Listed below are net spin moment per atom and formation energy of 12 crystals of space group C2. All values were calculated with PBE+U using VASP 6.6.1. Calculations of this kind do not establish that all of these crystals can be made. Some exist only on paper.

| crystal | net moment per atom (μB) | formation energy (eV/atom) |
|---|---|---|
| Li4VCr3O8 | 0.063 | -2.43 |
| LiV5Cu6O12 | 0.333 | -1.63 |
| NbFe6Pb4O16 | 0.031 | -1.72 |
| Li2Mn3GaO6 | 0.417 | -2.12 |
| Li5Ti2Ni5O12 | 0.042 | -2.14 |
| LiFeSb2O7 | 0.000 | -1.82 |
| Ca8MnSi2O14 | 0.120 | -3.23 |
| NaFeAs2O7 | 0.000 | -1.80 |
| SrFe2SiO6 | 0.000 | -2.55 |
| VCr2CoO6 | 0.000 | -2.16 |
| SrMnNiF7 | 0.200 | -3.05 |
| CoAg10Pb3O12 | 0.152 | -0.77 |

Li2Mn3GaO6 and VCr2CoO6 match in formation energy (-2.12 eV/atom against -2.16 eV/atom) but not in net spin moment per atom (0.417 μB against 0.000 μB). In these data, net spin moment per atom does not follow formation energy in any clear way. Mean net spin moment per atom: 0.246 μB for the 3 crystals that contain manganese, 0.069 μB for the others.